Calculated maximum gap near the Fermi level and change in volume per atom of point defects in crystals that contain oxygen

The 11 point defects in crystals that contain oxygen considered here were each calculated with r2SCAN, using VASP, and their maximum gap near the Fermi level and change in volume per atom are collected in the table.

<table>
<tr><th>crystal</th><th>crystal structure</th><th>defect</th><th>max. gap near the Fermi level (eV)</th><th>change in volume (%)</th></tr>
<tr><td>Al2SiO5</td><td>Pnma</td><td>Ge-doped, cell of 32 atoms</td><td>5.4</td><td>1.477</td></tr>
<tr><td>Na2MgC2O6</td><td>R-3</td><td>Li-doped, cell of 44 atoms</td><td>5.2</td><td>−0.398</td></tr>
<tr><td>ZrGeO4</td><td>I4_1/a</td><td>10% Si</td><td>4.5</td><td>−0.587</td></tr>
<tr><td>Mg2SiSnO6</td><td>R3</td><td>Ga-doped, cell of 40 atoms</td><td>4.5</td><td>−1.200</td></tr>
<tr><td>SiO2</td><td>C2</td><td>4.17% N</td><td>3.9</td><td>0.780</td></tr>
<tr><td>YVO4</td><td>I4_1/amd</td><td>25% Ta</td><td>3.5</td><td>2.466</td></tr>
<tr><td>TiGeO4</td><td>Cmmm</td><td>6.25% N</td><td>1.8</td><td>1.106</td></tr>
<tr><td>Ta2O5</td><td>C2/m</td><td>5% N</td><td>1.7</td><td>3.107</td></tr>
<tr><td>ZnGeO3</td><td>R-3</td><td>Cu-doped, cell of 40 atoms</td><td>1.6</td><td>−0.116</td></tr>
<tr><td>BaSnO3</td><td>cubic perovskite</td><td>12.5% Au</td><td>0.9</td><td>−0.319</td></tr>
<tr><td>WO3</td><td>P6/mmm</td><td>11.1% Ag</td><td>0.4</td><td>0.053</td></tr>
</table>

The change in volume per atom ranges from −1.200 % for Ga-doped Mg2SiSnO6 to 3.107 % for Ta2O5 with 5% N. For the crystals listed, change in volume per atom and maximum gap near the Fermi level appear to be unrelated, at least in any clear way.